Calculations with AM05 in SIESTA 5.4.2 give the densities of states near the Fermi level shown here. The set holds 13 crystals that contain copper. The geometry was not relaxed here. That step used r2SCAN beforehand. One column is different. The mean atomic mass comes from the formula, not from the calculations.

| crystal | DOS within 0.2 eV of the Fermi level (states/eV per atom) | mean atomic mass (u) |
|---|---|---|
| TlCu2Se2 (I4/mmm) | 0.46 | 97.88 |
| InCu6Bi (Pmm2) | 0.27 | 88.13 |
| Cu5Pt (C2/m) | 0.31 | 85.47 |
| Cu4Ag3Pt (Pmm2) | 0.25 | 96.61 |
| AlCu6Bi (Pmm2) | 0.28 | 77.15 |
| GaCu6Bi (Pmm2) | 0.29 | 82.50 |
| TiGa5Cu2 (I4/mmm) | 0.29 | 65.45 |
| ScCu2N2Cl (P-6m2) | 0.89 | 39.25 |
| Cu2Ag3 (P4/nmm) | 0.28 | 90.14 |
| Al3CuRu2 (P4/mmm) | 0.37 | 57.77 |
| Al3Cu4 (I4/mmm) | 0.19 | 47.88 |
| ZnCu6Bi (Pmm2) | 0.27 | 81.95 |
| Al2Cu (I4/mcm) | 0.34 | 39.17 |

Density of states near the Fermi level spans from 0.19 states/eV per atom for Al3Cu4 to 0.89 states/eV per atom for ScCu2N2Cl. So ScCu2N2Cl has the highest density of states near the Fermi level and Al3Cu4 the lowest density of states near the Fermi level. Mean atomic mass and density of states near the Fermi level do not follow each other in any clear way in this set. In the series AlCu6Bi 0.28 states/eV per atom, GaCu6Bi 0.29 states/eV per atom, InCu6Bi 0.27 states/eV per atom, only one element is replaced, down the same group. The density of states near the Fermi level goes up at some steps and down at others.